Minimum direct gap, effective electron mass and formation energy computed for a set of crystals of three elements

The minimum direct gap, effective electron mass and formation energy given here for 12 crystals of three elements are results of PBE calculations run in VASP.

| crystal | minimum direct gap (eV) | electron mass (mₑ) | formation energy (eV/atom) |
|---|---|---|---|
| TaBiSe4 (I4_1/a) | 0.53 | 0.648 | -0.3438 |
| Al3SbAs2 (I-4m2) | 1.07 | 0.108 | -0.3513 |
| K4CdP2 (R-3m) | 0.91 | 0.266 | -0.3637 |
| Cs5AuSb2 (R-3m) | 1.17 | 0.204 | -0.4613 |
| Zn3CdS4 (Amm2) | 1.56 | 0.155 | -0.7397 |
| Hf3Si3N8 (C2) | 1.87 | 0.696 | -1.1955 |
| ZrHf3S8 (Pmm2) | 0.83 | 0.498 | -1.3082 |
| NaLiBr2 (P4/mmm) | 3.27 | 0.314 | -1.4125 |
| Mg4Sb2O9 (P-3c1) | 2.75 | 0.334 | -2.1778 |
| ZrGeO4 (I-4m2) | 3.13 | 0.616 | -2.4398 |
| ScTaO4 (I4_1md) | 3.42 | 0.938 | -3.1800 |
| SrHfO3 (Imma) | 4.10 | 0.586 | -3.4061 |

As a tendency, the minimum direct gap and the formation energy move in opposite directions. An exception appears when Cs5AuSb2 is compared with ZrHf3S8. With a minimum direct gap of 1.17 eV against 0.83 eV, Cs5AuSb2 has the larger minimum direct gap, while its formation energy (-0.4613 eV/atom) is higher than that of ZrHf3S8 (-1.3082 eV/atom). Of all entries, TaBiSe4 has the highest formation energy (-0.3438 eV/atom) and SrHfO3 the lowest formation energy (-3.4061 eV/atom). The mean formation energy is -2.8009 eV/atom for the 4 crystals that contain oxygen and -0.7720 eV/atom for the others.